This memo reports the distance to the site's neighbours and change in volume per atom of 13 point defects in crystals that contain tantalum. All values were calculated with MACE-MPA-0 using MACE 0.3.16.

| crystal | crystal structure | defect | mean distance to neighbours (Å) | change in volume (%) |
|---|---|---|---|---|
| Ta2O5 | C2/c | 5% N | 1.9074 | 0.97 |
| TaSiC2 | P6_3mc | V-doped, cell of 32 atoms | 1.9707 | -1.70 |
| Ta3NbN4O4 | Cm | 25% C | 1.9859 | 0.86 |
| Ta3Nb2C5 | R-3m | Al-doped, cell of 40 atoms | 2.2176 | -0.47 |
| TiTa7C8 | Pmmm | 7.14% W | 2.2217 | -0.30 |
| Ta2CN | Pmma | O-doped, cell of 32 atoms | 2.2977 | 0.50 |
| TaAs | WC type | 12.5% C, +1.5% biaxial strain in the (0001) plane | 2.3757 | -2.72 |
| Ta2N | CdI2 type | Se-doped, cell of 27 atoms | 2.4189 | 3.79 |
| ZrTa4C5 | I4/m | Ge-doped, cell of 30 atoms | 2.4623 | 3.37 |
| ZrTaB4 | P6/mmm | W-doped, cell of 24 atoms | 2.5084 | -1.79 |
| CaTa4O11 | P6_322 | Se-doped, cell of 32 atoms | 2.5841 | 2.59 |
| Ta2Ni | I4/mcm | Zn-doped, cell of 24 atoms | 2.6438 | 0.88 |
| Ta2NbIr | Heusler | 12.5% Pd | 2.8219 | 0.05 |

At 2.8219 Å, the distance to the site's neighbours of Ta2NbIr with 12.5% Pd is the largest in this set. That of Ta2O5 with 5% N, at 1.9074 Å, is the smallest. The change in volume per atom and the distance to the site's neighbours of these crystals do not appear to be related in any clear way.